The following table summarises calculated density and mean nearest-neighbour distance for 11 crystals of space group Cmcm, obtained with PET-OMAD-S in UPET 0.3.1. Of the quantities in the table, the mean atomic mass is the one that follows from the formula rather than from a calculation.

| crystal | mean atomic mass (u) | density (g/cm³) | mean nearest-neighbour distance (Å) |
|---|---|---|---|
| BiPO4 | 50.7 | 6.3 | 1.69 |
| CrAg2O4 | 47.4 | 5.9 | 1.83 |
| MgSiO3 | 20.1 | 4.1 | 1.85 |
| Ca3VN3 | 30.5 | 3.3 | 2.07 |
| WB | 97.3 | 15.7 | 2.09 |
| CsCu2Cl3 | 61.1 | 4.0 | 2.48 |
| Pt3Ge2 | 146.1 | 15.2 | 2.55 |
| CsCu2I3 | 106.8 | 5.3 | 2.81 |
| InAg2 | 110.2 | 10.0 | 2.90 |
| NaBr | 51.4 | 3.1 | 2.92 |
| BaGe | 105.0 | 5.5 | 3.01 |

In these crystals, a larger mean nearest-neighbour distance generally goes along with a higher mean atomic mass. The trend does not hold for every pair. For NaBr the mean nearest-neighbour distance is 2.92 Å, larger than the 2.55 Å of Pt3Ge2, but the mean atomic mass of NaBr is 51.4 u, which is lower than the 146.1 u found for Pt3Ge2. Although the mean nearest-neighbour distance of InAg2 (2.90 Å) is close to that of NaBr (2.92 Å), the mean atomic mass is 110.2 u for the one and 51.4 u for the other.